Calculated elastic constant C33, bulk modulus and elastic constant C11 of crystals that contain aluminium

The elastic constant C33, bulk modulus and elastic constant C11 of 10 crystals that contain aluminium were calculated with PET-OMAD-S. The program was UPET 0.3.1. The results are in the table.

| crystal | C33 (GPa) | bulk modulus (GPa) | C11 (GPa) |
|---|---|---|---|
| Al2HgTe4 (I-4) | 47.22 | 28.75 | 41.95 |
| Al2CdTe4 (I-4) | 47.60 | 28.97 | 42.42 |
| SrAl2Bi2 (P6_3/mmc) | 58.67 | 38.08 | 69.96 |
| Al3GaSb4 (P-4m2) | 73.61 | 47.42 | 91.17 |
| Al2GaBiAs2 (P3m1) | 110.32 | 54.03 | 89.25 |
| Zn3Al2Pt3 (R3m) | 112.56 | 113.10 | 182.18 |
| AlGaSe3 (R3c) | 125.76 | 75.78 | 127.25 |
| La2Al6AgAu (P4mm) | 129.54 | 79.08 | 116.76 |
| LaAlGe (I4_1md) | 139.09 | 73.31 | 106.25 |
| Sc2AlInN4 (P4/mmm) | 304.16 | 193.95 | 408.91 |

As a rule, the bulk modulus is higher in the crystals whose elastic constant C11 is higher. The rule is not strict. The trend has exceptions. One is Al3GaSb4. Its elastic constant C11 is 91.17 GPa, above the 89.25 GPa of Al2GaBiAs2. But its bulk modulus, 47.42 GPa, is lower than the 54.03 GPa of Al2GaBiAs2. Of all the crystals, Sc2AlInN4 has the highest bulk modulus. It is 193.95 GPa. At the other end stands Al2HgTe4, with 28.75 GPa.